### Comparison of crystals that contain zirconium by density and volume per atom

The 7 crystals that contain zirconium in the table were treated with SevenNet-l3i5 in SevenNet 0.13.0, and their density and volume per atom are given as calculated.

| crystal | structure | density (g/cm³) | volume per atom (Å³) |
|---|---|---|---|
| Zr2Hf2TiN5 | R-3m | 9.4 | 11.6 |
| Zr2Hf2H7O | Cmm2 | 8.0 | 9.7 |
| ZrNbPb2O6 | Fm-3m | 8.0 | 14.4 |
| BaSrZrNbO6 | F-43m | 5.8 | 14.6 |
| CaZr2SnO6 | P4/mmm | 5.0 | 14.6 |
| ZrSi2Ge3 | I-4m2 | 4.3 | 23.5 |
| Zr2SiGeO8 | P3 | 2.3 | 24.8 |

Crystals with a larger volume per atom tend to have a lower density. Compared with Zr2Hf2H7O, Zr2Hf2TiN5 has a larger volume per atom (11.6 Å³ against 9.7 Å³) but a higher density (9.4 g/cm³ against 8.0 g/cm³), contrary to the trend. The mean atomic mass of Zr2Hf2TiN5 is 65.7 u, against 46.9 u for Zr2Hf2H7O. This heavier average more than offsets the larger volume per atom of Zr2Hf2TiN5, so Zr2Hf2TiN5 is the denser of the two, density being mean atomic mass over volume per atom. The volume per atom is 14.4 Å³ for ZrNbPb2O6 and 14.6 Å³ for CaZr2SnO6, nearly equal, whereas the density is clearly different at 8.0 g/cm³ and 5.0 g/cm³ respectively. Among these crystals, the density is highest for Zr2Hf2TiN5 (9.4 g/cm³) and lowest for Zr2SiGeO8 (2.3 g/cm³).